Results for point defects in crystals that contain germanium, distance to the site's neighbours and change in volume per atom

What follows is a table of distance to the site's neighbours and change in volume per atom for 9 point defects in crystals that contain germanium, computed with PBE in VASP.

```
crystal,crystal structure,defect,mean distance to neighbours (Å),change in volume (%)
GeO2,rutile,12.5% Ag,2.043,4.04
Si7Ge3,Cm,16.7% In,2.602,2.31
Ge,diamond,"Al-doped, cell of 32 atoms",2.486,0.13
SiGe,R3m,"25% Mn, +2.4% biaxial strain in the (0001) plane",2.420,-0.96
Mg4SiGe,R-3m,"25% Li, +1.6% biaxial strain in the (0001) plane",2.785,-1.00
Si5Ge,Cmc2_1,25% P,2.346,-1.23
Si2Ge3Sn7,P3m1,4.76% Ga,2.633,-1.46
SiGe4Sn,P3m1,"N-doped, cell of 36 atoms",2.143,-2.36
Si3Ge,R-3m,"N-doped, cell of 32 atoms",2.059,-3.94
```

Comparing change in volume per atom with distance to the site's neighbours across the table, I don't see a clear pattern.